Crystals of space group P6_3/mmc: minimum direct gaps

Using WC in Quantum ESPRESSO, minimum direct gaps were calculated for 6 crystals of space group P6_3/mmc, and the table gives the results. The crystal structures were relaxed beforehand with another method, PBEsol. The mean atomic mass is not a result of the calculations but follows directly from the formula.

```
crystal  minimum direct gap (eV)  mean atomic mass (u)
Ba3ReH7                      0.6                    55
Sr3ReH7                      0.9                    41
Ca3ReH7                      1.3                    28
ZnS                          1.5                    49
MgMoN2                       1.6                    37
Mg3ReH7                      2.6                    24
```

On the whole, the crystals with a larger minimum direct gap are those with a lower mean atomic mass, with some exceptions. ZnS runs against this: its minimum direct gap is larger than that of Sr3ReH7 (1.5 eV against 0.9 eV), yet its mean atomic mass, 49 u, is higher than the 41 u of Sr3ReH7.